Band gaps for a set of crystals of space group I4/mmm that contain oxygen

The band gaps of 6 crystals of space group I4/mmm that contain oxygen were computed with PBE in VASP 6.6.1. The table collects the results. All structures were first relaxed with r2SCAN. Unlike the other columns, the mean atomic mass comes from the formula, not from the calculations. Band gaps calculated with PBE are usually smaller than measured ones.

```
crystal   mean atomic mass (u)  band gap (eV)
V2Pb3O7                  69.62           0.00
Zn2SnO3                  49.58           0.00
Mo2Pb3O7                 77.12           0.00
In2Ge3O6                 49.41           0.80
Ba3In2O6                 67.06           0.99
MgZn2O3                  33.84           1.58
```

Zn2SnO3 and In2Ge3O6 are close in mean atomic mass (49.58 u, 49.41 u) but not in band gap (0.00 eV, 0.80 eV). The band gap tends to be smaller in crystals whose mean atomic mass is higher. For Ba3In2O6 and Zn2SnO3 the order is not as expected. Ba3In2O6 has a higher mean atomic mass (67.06 u against 49.58 u) and a larger band gap (0.99 eV against 0.00 eV).